# Mean nearest-neighbour distance, band gap and surface energy, computed for films that contain oxygen

Listed are 12 films that contain oxygen. For each, mean nearest-neighbour distance, band gap and surface energy were calculated with r2SCAN, using the unnamed plane-wave code.

| crystal | crystal structure | film | mean nearest-neighbour distance (Å) | band gap (eV) | surface energy (J/m²) |
|---|---|---|---|---|---|
| SrMoO4(001) | I4_1/a | 6.1 Å | 1.8907 | 4.27 | 0.51 |
| TaVO5(100) | Pmn2_1 | 3.8 Å | 1.7508 | 2.61 | 0.60 |
| K2Ge2Pb2O7(10-10) | P-3 | 15.0 Å | 1.9622 | 2.88 | 0.67 |
| ZnO(100) | P4_2/mnm | 8.3 Å | 1.8864 | 1.54 | 0.76 |
| Nb2Cu3O8(001) | P-1 | 5.8 Å | 1.8503 | 0.50 | 0.82 |
| AlWO4(010) | P2_1/c | 4.5 Å | 1.8054 | 0.00 | 1.06 |
| Mg3Zn2CdO6(10-10) | P31m | 5.0 Å | 1.9148 | 2.55 | 1.32 |
| Th2CeO6(001) | Immm | 5.8 Å | 2.3255 | 1.76 | 1.47 |
| ZnAlNO(100) | Pca2_1 | 11.0 Å | 1.8282 | 2.17 | 1.73 |
| NbO(110) | Pm-3m | 10.9 Å | 2.0687 | 0.00 | 2.37 |
| CoPdO2(10-10) | R-3m | 6.6 Å | 1.8633 | 0.00 | 2.38 |
| Mg3Zn2O5(100) | C2/m | 8.6 Å | 1.9713 | 0.00 | 2.87 |

Surface energy: maximum 2.87 J/m² for Mg3Zn2O5(100), minimum 0.51 J/m² for SrMoO4(001). A higher surface energy mostly goes with a smaller band gap. The tendency does not hold for Mg3Zn2CdO6(10-10) compared with ZnO(100). Although Mg3Zn2CdO6(10-10) has the higher surface energy (1.32 J/m², against 0.76 J/m² for ZnO(100)), its band gap of 2.55 eV is larger than the 1.54 eV of ZnO(100).